Crystals that contain silicon: shear modulus, transverse speed of sound, mean nearest-neighbour distance and formation energy

Below are the shear modulus, transverse speed of sound, mean nearest-neighbour distance and formation energy of 16 crystals that contain silicon. They were calculated with SevenNet-0. The program was SevenNet.

| crystal | structure | shear modulus (GPa) | transverse speed of sound (km/s) | mean nearest-neighbour distance (Å) | formation energy (eV/atom) |
|---|---|---|---|---|---|
| Ba3Cd3SiGe2 | R32 | 14.9 | 1.66 | 3.013 | -0.48 |
| WSiGe | I4mm | 55.0 | 2.25 | 2.659 | -0.20 |
| ZrNbSi4 | C2/m | 49.8 | 3.11 | 2.548 | -0.58 |
| Si2Sn3 | Cm | 16.5 | 1.87 | 2.546 | 0.14 |
| HfNiSi | half-Heusler | 45.0 | 2.24 | 2.514 | -0.74 |
| Rh2SiGe | Pmc2_1 | 41.8 | 2.20 | 2.442 | -0.69 |
| TaNiSi | half-Heusler | 29.7 | 1.73 | 2.439 | -0.42 |
| CoNi4Si10 | R-3m | 20.2 | 2.05 | 2.329 | -0.40 |
| Hf2Nb2SiN5 | Immm | 91.2 | 3.02 | 2.123 | -1.01 |
| Si5Ge3PbC3 | Cm | 25.9 | 2.24 | 2.066 | 0.23 |
| Mg3In2SiO8 | Cm | 54.4 | 3.43 | 1.925 | -2.30 |
| Si7SnC8 | P3m1 | 109.3 | 5.35 | 1.911 | -0.07 |
| SiGeSn2O8 | Immm | 107.0 | 4.21 | 1.884 | -1.84 |
| ZnSiO3 | Pnma | 119.9 | 4.67 | 1.853 | -2.02 |
| Cu4SiGeO8 | I-4m2 | 35.7 | 2.65 | 1.785 | -1.21 |
| ZnSiO3 | Ibam | 28.9 | 2.98 | 1.701 | -2.28 |

The table shows a tendency. The shear modulus mostly grows with the transverse speed of sound. Compare ZnSiO3 (Ibam) with HfNiSi. The transverse speed of sound is higher for ZnSiO3 (Ibam) (2.98 km/s against 2.24 km/s). The shear modulus is lower for ZnSiO3 (Ibam) (28.9 GPa against 45.0 GPa). This runs against the tendency. Of the crystals in the table, 3 contain tin. For these, the transverse speed of sound averages 3.81 km/s. For the rest, it averages 2.63 km/s. In transverse speed of sound, Hf2Nb2SiN5 and ZnSiO3 (Ibam) hardly differ (3.02 km/s and 2.98 km/s). In shear modulus they differ clearly (91.2 GPa and 28.9 GPa).